# Net spin moment per atom and density of states near the Fermi level for a set of films that contain tungsten

Below are 11 films that contain tungsten. Their net spin moment per atom and density of states near the Fermi level come from r2SCAN calculations run in the unnamed plane-wave code. Before these calculations, the structures had been relaxed with PBEsol.

```
crystal            crystal structure                     film  net moment per atom (μB)  DOS within 0.2 eV of the Fermi level (states/eV per atom)
Nb2VWO8(010)                    Cmm2                    6.8 Å                       0.3                                                       0.31
Mn2Ni5W3(110)                      –   9 Å, Mn at the surface                       0.8                                                       0.70
MnCo2Ni2Pt2W(110)                  –    8 Å, W at the surface                       1.0                                                       0.72
Zr3TiW2C6(11-20)                   –   9 Å, Ti at the surface                       0.0                                                       0.33
MnW(010)                        Cmm2                    8.5 Å                       1.0                                                       0.84
VWO4(100)                       Cmmm                    9.9 Å                       0.3                                                       0.32
VWMo3C5(010)                       –   14 Å, V at the surface                       0.1                                                       0.23
TaWMo3C5(010)                      –  14 Å, Ta at the surface                       0.1                                                       0.21
MnCo2WP2(100)                 Pmn2_1                    7.1 Å                       0.7                                                       0.69
CrW2MoN4(010)                     Cm                    5.7 Å                       0.2                                                       0.40
CoW(11-20)                   WC type                    6.7 Å                       0.8                                                       0.84
```

Crystals with a higher density of states near the Fermi level mostly have a larger net spin moment per atom as well, though not in every case. Compare Zr3TiW2C6(11-20) and Nb2VWO8(010): the density of states near the Fermi level is 0.33 states/eV per atom for Zr3TiW2C6(11-20) and 0.31 states/eV per atom for Nb2VWO8(010), while the net spin moment per atom is 0.0 μB and 0.3 μB. So here the higher density of states near the Fermi level goes with the smaller net spin moment per atom.